Fermi velocities of crystals that contain ruthenium

The table lists the Fermi velocities of 7 crystals that contain ruthenium, calculated with PBEsol in Quantum ESPRESSO. Structural relaxation preceded the calculations and was carried out with PBE. The mean atomic mass requires no calculation, since it is fixed by the chemical formula.

```
crystal  structure  mean atomic mass (u)  mean Fermi velocity (×10⁵ m/s)
TiNbRu2     P4/mmm                    86                           3.388
NiRu        P4/nmm                    80                           3.343
TiTaRu2    Heusler                   108                           3.392
AlAgRuW      F-43m                   105                           2.944
IrRu          R-3m                   147                           6.861
NiCu2Ru       Pmm2                    72                           2.255
TaAlRu2     P4/mmm                   103                           4.504
```

IrRu has the highest Fermi velocity in the table (6.861 ×10⁵ m/s), and NiCu2Ru the lowest Fermi velocity (2.255 ×10⁵ m/s). Across the table, mean atomic mass and Fermi velocity tend to increase together: crystals with a higher mean atomic mass mostly have a higher Fermi velocity. AlAgRuW and TiNbRu2 depart from this tendency. AlAgRuW has the higher mean atomic mass (105 u against 86 u), yet its Fermi velocity (2.944 ×10⁵ m/s) is lower than that of TiNbRu2 (3.388 ×10⁵ m/s).